This entry recorded the band gap, maximum zone-centre phonon frequency without LO shift and mean nearest-neighbour distance of 9 crystals of three elements. All values were calculated at the PBE+D3 level with CP2K.

\begin{tabular}{lrrrr}
\hline
crystal & structure & band gap (eV) & max. phonon at Γ, no LO shift (cm⁻¹) & mean nearest-neighbour distance (Å) \\
\hline
AsHS3 & R-3 & 0.000 & 929 & 2.0091 \\
GaBAs2 & R3m & 0.225 & 633 & 2.1891 \\
Al4GaAs5 & Imm2 & 1.504 & 362 & 2.4719 \\
GaInP2 & P3m1 & 0.522 & 351 & 2.4265 \\
Zn3SeS2 & P3m1 & 1.487 & 339 & 2.3538 \\
Hg2TeS & P3m1 & 0.000 & 236 & 2.6361 \\
ZnPbTe2 & P3m1 & 0.311 & 167 & 2.7786 \\
Cs2SnI6 & Fm-3m & 0.000 & 144 & 3.2260 \\
BaICl & half-Heusler & 4.526 & 109 & 3.4163 \\
\hline
\end{tabular}

The largest mean nearest-neighbour distance was calculated for BaICl, at 3.4163 Å, and the smallest mean nearest-neighbour distance for AsHS3, at 2.0091 Å. Crystals with a larger mean nearest-neighbour distance tended to have a lower maximum zone-centre phonon frequency without LO shift. Compared with Zn3SeS2, Al4GaAs5 had a larger mean nearest-neighbour distance, 2.4719 Å against 2.3538 Å, but a higher maximum zone-centre phonon frequency without LO shift, 362 cm⁻¹ against 339 cm⁻¹, contrary to the tendency.